All values in the table below are results of calculations with PBE in the unnamed code. They give the volume per atom and density of 13 crystals of space group I4/mmm.

| crystal | volume per atom (Å³) | density (g/cm³) |
|---|---|---|
| Ti5Si | 19.49 | 3.80 |
| IrC3 | 8.74 | 10.84 |
| Zr2PdN4 | 11.78 | 6.94 |
| Mg2Cl | 23.75 | 1.96 |
| In2B | 19.73 | 6.75 |
| SbTe2O3 | 17.38 | 6.77 |
| AlGa2N3 | 9.31 | 6.20 |
| InGe3S2 | 24.73 | 4.44 |
| AlC | 9.74 | 3.32 |
| WSi4 | 14.08 | 6.98 |
| Zr3F2 | 17.81 | 5.81 |
| Mg2Se | 22.04 | 3.20 |
| Na2P | 21.51 | 1.98 |

Crystals with a higher density tend to have a smaller volume per atom. The tendency does not hold for In2B and AlC. With a density of 6.75 g/cm³, In2B exceeds AlC (3.32 g/cm³), but the volume per atom of In2B, 19.73 Å³, is larger than that of AlC, 9.74 Å³. The atoms of In2B are on average heavier than those of AlC, at 80.15 u against 19.50 u. This is the reason why In2B is denser despite its larger volume per atom. Of all crystals listed, IrC3 has the highest density (10.84 g/cm³) and Mg2Cl the lowest (1.96 g/cm³).